# Calculated formation energy and volume per atom of crystals of space group C2 that contain oxygen

With MACE-MPA-0+D3(BJ) in MACE 0.3.16, the formation energy and volume per atom were calculated for 7 crystals of space group C2 that contain oxygen. The table collects the results. The mean atomic mass is not a result of the calculations. It follows directly from the chemical formula.

| crystal | formation energy (eV/atom) | volume per atom (Å³) | mean atomic mass (u) |
|---|---|---|---|
| Si2GeSnO8 | -2.32 | 15.2 | 31.29 |
| Si3GeO8 | -2.69 | 14.3 | 23.74 |
| Al3As2PO12 | -2.39 | 13.6 | 25.21 |
| SiGeO4 | -2.38 | 15.5 | 27.45 |
| K2BiSbO4 | -1.68 | 18.6 | 59.12 |
| Nb2ZnCdO7 | -2.20 | 14.6 | 43.24 |
| Sc6TaNbO14 | -3.43 | 11.8 | 34.89 |

Of all entries, K2BiSbO4 has the largest volume per atom (18.6 Å³) and Sc6TaNbO14 the smallest (11.8 Å³). Sorting by volume per atom brings out a trend: the formation energy is mostly higher where the volume per atom is larger, even if not in every case. Against this tendency, SiGeO4 has a larger volume per atom than Nb2ZnCdO7 (15.5 Å³ against 14.6 Å³) but a lower formation energy (-2.38 eV/atom against -2.20 eV/atom).